### Calculated Young's modulus and lattice parameter a for crystals with the half-Heusler structure

Calculated with PET-MAD-S 1.6 in UPET, the Young's modulus and lattice parameter a of 9 crystals with the half-Heusler structure are collected in the table below.

| crystal | Young's modulus (GPa) | a (Å) |
|---|---|---|
| CaHgBi | 7.56 | 7.1684 |
| MgAuSb | 76.24 | 6.4829 |
| InAgAu | 7.50 | 6.4444 |
| LiZnSb | 73.88 | 6.3313 |
| HfPtGe | 147.34 | 6.1216 |
| NaBeAs | 76.64 | 5.8186 |
| LiZnP | 130.34 | 5.7097 |
| ZrNF | 164.37 | 5.1728 |
| HfNF | 203.22 | 5.1368 |

Crystals with a higher Young's modulus mostly have a smaller lattice parameter a. The tendency fails for CaHgBi and InAgAu. Although CaHgBi has the higher Young's modulus, 7.56 GPa against 7.50 GPa, its lattice parameter a of 7.1684 Å is larger than the 6.4444 Å of InAgAu. At 203.22 GPa, the Young's modulus of HfNF is the highest in the set, and at 7.50 GPa, that of InAgAu is the lowest.